The table lists band gap and lattice parameter a for 6 crystals of space group Pn-3m, calculated with optB88-vdW in VASP.

\begin{tabular}{lrr}
\hline
crystal & band gap (eV) & a (Å) \\
\hline
Hg2S & 0.00 & 6.122 \\
Cu2O & 0.58 & 4.297 \\
Cu2Se & 1.55 & 5.236 \\
Ag2S & 1.57 & 5.417 \\
Cu2S & 1.72 & 4.956 \\
Au2S & 1.99 & 5.318 \\
\hline
\end{tabular}

The lattice parameter a varies without clear regard to the band gap. Of the crystals listed, 3 contain copper. Their mean lattice parameter a is 4.830 Å, compared with 5.619 Å for the others. The series Cu2S 4.956 Å, Ag2S 5.417 Å, Au2S 5.318 Å varies one element down a group, and the lattice parameter a rises at some steps and falls at others.